What follows is a table of density and elastic constant C12 for 8 crystals of four elements, computed with SevenNet-0 in SevenNet 0.13.0.

| crystal | structure | density (g/cm³) | C12 (GPa) |
|---|---|---|---|
| TiNb2CN2 | P-6m2 | 6.906 | 187.2 |
| NbMoSiC | P-6m2 | 7.008 | 193.4 |
| MgZn2CdO4 | P-42m | 5.106 | 105.5 |
| CoPtAsI | P3m1 | 9.640 | 110.6 |
| SrSn2PbO6 | P4/mmm | 7.471 | 82.1 |
| Sc2Al2GeC2 | R3m | 3.502 | 110.6 |
| Gd2GaAu2As | P-6m2 | 10.692 | 123.0 |
| BaRu2PbO6 | P4/mmm | 8.132 | 143.6 |

In this table the density and the elastic constant C12 show no clear relation to each other. Averaged over the 3 crystals that contain carbon, the density is 5.805 g/cm³. For the remaining crystals the mean is 8.208 g/cm³.